### Calculated surface energy and mean nearest-neighbour distance for films that contain molybdenum

Below are the surface energy and mean nearest-neighbour distance of 10 films that contain molybdenum. We calculated them with MACE-MPA-0, using MACE 0.3.16.

\begin{tabular}{lrrrr}
\hline
crystal & crystal structure & film & surface energy (J/m²) & mean nearest-neighbour distance (Å) \\
\hline
Cr2MoGe6(001) & C222 & 6.7 Å & 0.843 & 2.66 \\
AlFeMo(100) & I4mm & 4.2 Å & 2.475 & 2.46 \\
WMo2C3(11-20) & P-6m2 & 4.3 Å & 3.370 & 2.09 \\
IrMo(11-20) & WC type & 6.9 Å & 3.034 & 2.60 \\
WMoSi4(100) & C2/m & 12.2 Å & 2.244 & 2.56 \\
ScGa4Mo2(101) & I4/mmm & 4.1 Å & 1.375 & 2.60 \\
NbWMo(100) & Fmm2 & 6.3 Å & 3.177 & 2.63 \\
AgMo(010) & P2\_1/m & 12.3 Å & 1.577 & 2.60 \\
WMoN2(11-20) & P3m1 & 5.8 Å & 1.361 & 1.99 \\
TaMoN2(100) & Imm2 & 4.3 Å & 2.302 & 2.09 \\
\hline
\end{tabular}

There is no clear link between mean nearest-neighbour distance and surface energy in this table. Cr2MoGe6(001) has the largest mean nearest-neighbour distance in the table, at 2.66 Å. WMoN2(11-20) has the smallest mean nearest-neighbour distance, at 1.99 Å.